# Ionisation energy and effective hole mass in a set of sheets that contain molybdenum

For 6 sheets that contain molybdenum we calculated the ionisation energy and effective hole mass with PBE+D3(BJ), using the unnamed plane-wave code, and the results are collected in the following table.

| crystal | form | ionisation energy (eV) | hole mass (mₑ) |
|---|---|---|---|
| NbReMoS6 | single layer | 5.66 | 2.880 |
| MoS2 | 4 layers | 5.26 | 0.693 |
| WMoSe4 | single layer | 5.17 | 0.547 |
| WMoSe2S2 | 5 layers | 4.98 | 0.794 |
| MoSe2 | 5 layers | 4.92 | 0.808 |
| MoTeSe | 2 layers | 4.08 | 1.312 |

The largest effective hole mass belongs to NbReMoS6 (2.880 mₑ). The smallest effective hole mass belongs to WMoSe4 (0.547 mₑ). Knowing the ionisation energy of a crystal here tells us little about its effective hole mass.